For 11 crystals of space group Imm2 that contain nitrogen, we calculated the maximum zone-centre phonon frequency without LO shift and density with PET-OMAD-S as implemented in UPET 0.3.1.

| crystal | max. phonon at Γ, no LO shift (cm⁻¹) | density (g/cm³) |
|---|---|---|
| Hf3Pb3N8 | 735.47 | 10.626 |
| Hf3Ti3N8 | 827.68 | 7.944 |
| Ti2VCN2 | 693.51 | 5.637 |
| Al5P4N | 635.95 | 2.521 |
| Zr4HfCN4 | 592.87 | 8.540 |
| Lu2Sc2Ga2InN7 | 627.63 | 8.241 |
| ScGaInN3 | 567.71 | 6.751 |
| YScGaN3 | 579.46 | 5.787 |
| ZrTiNbN3 | 583.30 | 7.178 |
| YScAlN3 | 602.46 | 4.930 |
| YScInN3 | 534.03 | 6.339 |

Across the table, the density spans from 2.521 g/cm³ for Al5P4N up to 10.626 g/cm³ for Hf3Pb3N8. We find no clear link between the density and the maximum zone-centre phonon frequency without LO shift in this set.

The density increases steadily along the series YScAlN3 4.930 g/cm³, YScGaN3 5.787 g/cm³, YScInN3 6.339 g/cm³, in which a single element moves down its group. The mean density is 9.037 g/cm³ among the 3 crystals that contain hafnium and 5.923 g/cm³ among the others.